Below are elastic constant C33 and maximum zone-centre phonon frequency without LO shift for 12 crystals that contain oxygen. They come from calculations with CHGNet 0.3.0, carried out in the chgnet package. The mean atomic mass is fixed by the formula and is not an output of the calculations.

```
crystal	mean atomic mass (u)	C33 (GPa)	max. phonon at Γ, no LO shift (cm⁻¹)
Ni3GeS4O (P-6m2)	43.7	316.35	910.80
GeO2 (P4_2/mnm)	34.9	444.03	766.57
SrTiRu2O6 (P4/mmm)	43.4	480.16	757.04
Hf2TiMoO8 (P-42m)	52.4	370.35	702.65
Hf2TiNbO8 (P-42m)	52.1	355.44	693.53
Sr2MnGeO6 (P-3m1)	39.9	229.69	676.88
KLaSn2O6 (P4/mmm)	51.1	248.48	653.73
Sr2TiCoO6 (P4/mmm)	37.8	159.14	603.95
Ba2SnO4 (I4/mmm)	65.3	147.78	511.81
La2NiHgO6 (R-3)	63.3	148.72	491.19
La2FeBiO6 (R-3)	63.9	131.94	485.27
MgCd3Sn4O8 (P3m1)	60.3	53.93	444.77
```

The elastic constant C33 is highest for SrTiRu2O6, with 480.16 GPa, and lowest for MgCd3Sn4O8, with 53.93 GPa. Broadly, a higher maximum zone-centre phonon frequency without LO shift comes with a higher elastic constant C33 in this table, although the pattern is not strict. The tendency does not hold for Ni3GeS4O and SrTiRu2O6. Although Ni3GeS4O has the higher maximum zone-centre phonon frequency without LO shift, 910.80 cm⁻¹ compared with 757.04 cm⁻¹, its elastic constant C33 of 316.35 GPa is lower than the 480.16 GPa of SrTiRu2O6. For the 3 entries that contain tin, the mean elastic constant C33 is 150.06 GPa. The remaining entries give 292.87 GPa.